# Computed net spin moments per atom in crystals with the spinel structure

Below are 8 crystals with the spinel structure. Their net spin moments per atom come from LDA calculations run in Quantum ESPRESSO. The mean atomic mass is not a calculated result. It follows directly from the formula.

\begin{tabular}{lrr}
\hline
crystal & net moment per atom (μB) & mean atomic mass (u) \\
\hline
Mg2VO4 & 0.14 & 23.36 \\
MgMn2O4 & 0.57 & 28.31 \\
TiFe2O4 & 1.14 & 31.94 \\
TiCo2O4 & 0.29 & 32.82 \\
MnCo2O4 & 0.00 & 33.83 \\
ZnNi2O4 & 0.27 & 35.25 \\
MgMn2S4 & 0.57 & 37.49 \\
MgMn2Se4 & 0.64 & 64.30 \\
\hline
\end{tabular}

The net spin moment per atom ranges from 0.00 μB for MnCo2O4 up to 1.14 μB for TiFe2O4. Sorted by mean atomic mass, the crystals show no clear pattern in their net spin moments per atom.